# Results for crystals of space group P6_3/mmc: density and formation energy

For this table we calculated the density and formation energy of 13 crystals of space group P6_3/mmc, using MACE-MPA-0 as implemented in MACE. Unlike the other columns, the mean atomic mass is worked out from the formula alone.

| crystal | mean atomic mass (u) | density (g/cm³) | formation energy (eV/atom) |
|---|---|---|---|
| SiO2 | 20.0 | 1.923 | −2.970 |
| Na2O | 20.7 | 2.470 | −1.142 |
| FeSi | 42.0 | 4.689 | 0.220 |
| SrCuN | 55.1 | 5.906 | −0.080 |
| Fe2Ge | 61.4 | 8.317 | −0.038 |
| GaNi2 | 62.4 | 8.712 | −0.321 |
| AlAuO2 | 64.0 | 9.212 | −1.998 |
| Ti2In | 70.2 | 6.295 | −0.136 |
| TaCo2 | 99.6 | 12.967 | −0.222 |
| LuAuO2 | 101.0 | 10.630 | −2.438 |
| PbBiO2 | 112.0 | 9.173 | −0.960 |
| Hf2InC | 121.0 | 11.332 | −0.749 |
| LaTiPb | 131.3 | 8.447 | −0.101 |

As a rule of thumb for this set, the higher the density, the higher the mean atomic mass, with some exceptions. The trend does not hold for TaCo2 and LaTiPb. TaCo2 has a higher density than LaTiPb (12.967 g/cm³ and 8.447 g/cm³). Its mean atomic mass of 99.6 u is still lower than the 131.3 u of LaTiPb. For LaTiPb, the volume per atom is 25.82 Å³, compared with 12.76 Å³ for TaCo2. This extra room more than makes up for the heavier atoms, so LaTiPb ends up the less dense crystal. GaNi2 likewise does not follow the tendency when set against Ti2In. With 8.712 g/cm³, its density is higher than the 6.295 g/cm³ of Ti2In, while its mean atomic mass is lower, at 62.4 u compared with 70.2 u. Why is Ti2In less dense than GaNi2 despite its heavier atoms? Each atom occupies more space (18.52 Å³ against 11.89 Å³), and that outweighs the extra mass. For Fe2Ge and LaTiPb the density is almost the same (8.317 g/cm³ versus 8.447 g/cm³), yet the mean atomic mass of Fe2Ge is 61.4 u and that of LaTiPb is 131.3 u.